## Computed band gap, ionisation energy and electron affinity of selected films with (010) faces

The table below gives the band gap, ionisation energy and electron affinity of 9 films with (010) faces, calculated with PW91 in SIESTA. Structural relaxation was done beforehand, with PBE.

| crystal | crystal structure | film | band gap (eV) | ionisation energy (eV) | electron affinity (eV) |
|---|---|---|---|---|---|
| BaAu2PbO4(010) | C2/m | 7.6 Å | 0.2 | 4.6 | 4.37 |
| Sc2Se3(010) | Pnma | 3.8 Å | 2.1 | 6.2 | 4.06 |
| Ba6SiGeI4(010) | Fdd2 | 7.1 Å | 0.8 | 2.0 | 1.20 |
| Si4GeSn(010) | Imm2 | 4.0 Å, H-capped | 1.6 | 4.8 | 3.26 |
| Ti2N2O(010) | Cmc2_1 | 9.1 Å | 2.0 | 4.4 | 2.41 |
| Ta2O5(010) | Pmmn | 19.7 Å | 1.0 | 5.4 | 4.43 |
| HfVO4(010) | Pc | 9.9 Å | 0.2 | 4.6 | 4.42 |
| YScInN3(010) | Imm2 | 9.5 Å | 1.2 | 3.7 | 2.49 |
| GeSe2(010) | Fdd2 | 16.1 Å | 1.0 | 5.7 | 4.65 |

Crystals with a higher ionisation energy tend to have a larger electron affinity as well. One exception is Sc2Se3(010). Its ionisation energy of 6.2 eV is higher than the 5.4 eV of Ta2O5(010), but its electron affinity, 4.06 eV, is smaller than that of Ta2O5(010), 4.43 eV. The electron affinity ranges from 1.20 eV for Ba6SiGeI4(010) to 4.65 eV for GeSe2(010).